Computed minimum direct gaps for crystals that contain antimony

This table gives calculated values, not measured ones: the minimum direct gaps of 13 crystals that contain antimony, obtained with mBJ in VASP. The crystal structures come from a prior relaxation with PBEsol. The mean atomic mass column derives from the formula of each crystal, not from the calculations.

```
crystal	structure	mean atomic mass (u)	minimum direct gap (eV)
Ga2InSb3	R3	103	0.33
Al2GaIn2Sb5	Imm2	96	1.02
GaSb	wurtzite	96	0.75
GaAlSb2	R3m	85	1.16
In5SbP4	I-4	82	1.27
Al3GaSb4	P-43m	80	1.29
Al3GaSb4	Pm	80	1.14
K3Sb	P6_3/mmc	60	1.75
Al2InSbP2	I-4m2	59	1.64
InB2SbN2	Cm	48	0.45
SbAsO4	I4_1/a	43	3.26
LiSbO3	R-3	35	4.81
LiMg14SbO16	P4/mmm	23	2.01
```

The largest minimum direct gap belongs to LiSbO3 (4.81 eV), the smallest to Ga2InSb3 (0.33 eV). In general, the minimum direct gap falls as the mean atomic mass rises, although not in every case. In5SbP4 departs from this tendency: its mean atomic mass is higher than that of InB2SbN2 (82 u against 48 u), yet its minimum direct gap is larger (1.27 eV against 0.45 eV). The 3 crystals that contain oxygen have a mean minimum direct gap of 3.36 eV, the others a mean of 1.08 eV.